# Calculated maximum atomic spin moment and work function for films with (111) faces

We calculated the maximum atomic spin moment and work function of 6 films with (111) faces with vdW-DF, using SIESTA. The table shows the results. The crystal structures had been relaxed with PBEsol before these calculations.

| crystal | crystal structure | film | max. spin moment of an atom (μB) | work function (eV) |
|---|---|---|---|---|
| Fe3Pd(111) | Cu3Au type | 8.5 Å | 2.863 | 4.6 |
| Fe3Ni(111) | Cu3Au type | 6.0 Å | 2.747 | 4.8 |
| Fe2Co3(111) | – | 10 Å, Fe at the surface | 2.400 | 4.9 |
| Co(111) | – | 10 Å, Co at the surface | 1.669 | 4.9 |
| Co3Pd2(111) | – | 10 Å, Pd at the surface | 1.730 | 5.0 |
| Co3Pt2(111) | – | 10 Å, Pt at the surface | 1.725 | 5.3 |

Among these crystals, the maximum atomic spin moment is largest for Fe3Pd(111) (2.863 μB) and smallest for Co(111) (1.669 μB). Crystals with a larger work function mostly have a smaller maximum atomic spin moment. An exception is Co3Pd2(111), whose work function of 5.0 eV is larger than that of Co(111) (4.9 eV), while its maximum atomic spin moment, 1.730 μB, is larger than that of Co(111), 1.669 μB. On average, the maximum atomic spin moment is 2.670 μB for the 3 crystals that contain iron and 1.708 μB for the rest.